## Density and Fermi velocity of crystals that contain gold

For 11 crystals that contain gold, the density and Fermi velocity were calculated with r2SCAN. The calculations were run in VASP, and the results are collected in the table.

```
crystal    structure  density (g/cm³)  mean Fermi velocity (×10⁵ m/s)
AuPt3           Cmmm            20.52                            4.05
ZnAu3     Cu3Au type            16.29                           10.65
LuAu2         I4/mmm            15.84                            7.55
MnAu2         I4/mmm            14.83                            8.69
TiGaAu2      Heusler            12.81                            4.74
NiAuSnBi        P3m1            11.50                            7.64
AlNi2Au        F-43m            10.96                            5.54
CuAgAuSn        P3m1            10.27                            9.47
TlAuTe2        I-4m2             8.91                            5.66
GaAuSe2        P-3m1             8.63                            5.30
AgAuSeS          R3m             7.23                            4.67
```

The highest density in the table is found for AuPt3 (20.52 g/cm³), the lowest for AgAuSeS (7.23 g/cm³). The density cannot be told from the Fermi velocity here, since no clear relation between the two is found. TiGaAu2 and AgAuSeS have nearly the same Fermi velocity (4.74 ×10⁵ m/s and 4.67 ×10⁵ m/s) but clearly different density values (12.81 g/cm³ and 7.23 g/cm³).